For 18 crystals that contain silicon, transverse speed of sound, shear modulus and volume per atom were calculated with PET-OMAD-S, using UPET 0.3.1. The results are tabulated below. The mean atomic mass column comes from the chemical formula, not from the calculations.

| crystal | structure | transverse speed of sound (km/s) | mean atomic mass (u) | shear modulus (GPa) | volume per atom (Å³) |
|---|---|---|---|---|---|
| SiC | R-3m | 7.1 | 20.0 | 154.10 | 10.864 |
| Si9C | Imm2 | 4.9 | 26.5 | 59.67 | 17.643 |
| Si4GeSnN8 | Pm | 4.3 | 29.7 | 78.33 | 11.721 |
| Si3GeC2 | C222 | 5.1 | 30.2 | 98.76 | 13.298 |
| Si14GeSn | P-42m | 4.0 | 36.5 | 45.30 | 20.925 |
| ZrHfSi2O8 | I-4m2 | 4.2 | 37.8 | 103.62 | 10.809 |
| Hf2Si3GeN8 | Pm | 3.1 | 44.7 | 57.81 | 12.548 |
| NbSi2 | P6_422 | 4.6 | 49.7 | 118.80 | 14.403 |
| SiGe | rock salt | 2.8 | 50.4 | 39.01 | 17.270 |
| Nb2WMoSi8 | Cmm2 | 4.4 | 57.5 | 132.74 | 13.861 |
| Si5Ge5PbC | Cm | 3.0 | 60.2 | 43.01 | 20.518 |
| NiIrSi4 | P4/mmm | 2.7 | 60.5 | 52.43 | 14.090 |
| HfV2Si3 | Cmmm | 2.7 | 60.8 | 53.45 | 14.133 |
| Hf3Ti2SiC6 | P31m | 3.0 | 60.9 | 71.88 | 13.088 |
| W3Mo2Si10 | C2/m | 4.4 | 68.3 | 164.18 | 13.333 |
| WMoSi3Ge | Amm2 | 4.2 | 72.8 | 156.20 | 13.698 |
| ScNbSi2Te8 | Cm | 1.8 | 101.2 | 19.50 | 26.956 |
| Hf2SiGe | Pmmm | 1.9 | 114.4 | 40.29 | 17.741 |

- The table shows a tendency for transverse speed of sound to follow shear modulus. Crystals with a higher shear modulus mostly have a higher transverse speed of sound.
- An exception: WMoSi3Ge has a higher shear modulus than Si9C (156.20 GPa, 59.67 GPa), while its transverse speed of sound of 4.2 km/s is lower than the 4.9 km/s of Si9C.
- Mean transverse speed of sound: 4.6 km/s for the 5 crystals that contain carbon, 3.5 km/s for the rest.
- The shear modulus of SiC and WMoSi3Ge is almost equal, 154.10 GPa and 156.20 GPa. Their transverse speed of sound differs clearly: 7.1 km/s against 4.2 km/s.
- The highest transverse speed of sound in the table belongs to SiC (7.1 km/s), the lowest to ScNbSi2Te8 (1.8 km/s).